**Calculated electron affinity and minimum direct gap for films with (11-20) faces**

This table holds electron affinity and minimum direct gap of 9 films with (11-20) faces. Each value is a PBEsol result from VASP.

```
crystal             crystal structure                    film  electron affinity (eV)  minimum direct gap (eV)
MgZn2CdS4(11-20)                 P3m1                   9.8 Å                   3.709                     2.28
MgZn2O3(11-20)                   P3m1                   8.1 Å                   3.989                     1.71
KBrO3(11-20)                        –  12 Å, O at the surface                   2.539                     4.00
GaInN2(11-20)                     R3m                  10.1 Å                   4.667                     0.72
La3YO6(11-20)                    P3m1                   5.8 Å                   1.264                     2.66
Zn4HgTe2Se3(11-20)                R3m                   6.2 Å                   3.868                     1.52
AgInTe2(11-20)                    R3m                   8.8 Å                   4.395                     0.48
Al2GaIn2As5(11-20)                R3m                   4.1 Å                   3.712                     1.79
Ga3AlAs4(11-20)                   R3m                   4.0 Å                   3.744                     1.75
```

Of all entries, KBrO3(11-20) shows the largest minimum direct gap (4.00 eV) and AgInTe2(11-20) the smallest (0.48 eV). Minimum direct gap and electron affinity tend to move in opposite directions. A larger minimum direct gap usually comes with a smaller electron affinity. MgZn2O3(11-20) and Zn4HgTe2Se3(11-20) go against this. MgZn2O3(11-20) has the larger minimum direct gap (1.71 eV against 1.52 eV), yet its electron affinity is larger: 3.989 eV against 3.868 eV. Split the table into the 3 crystals that contain oxygen and the rest. The mean minimum direct gap is 2.79 eV in the first group and 1.42 eV in the second.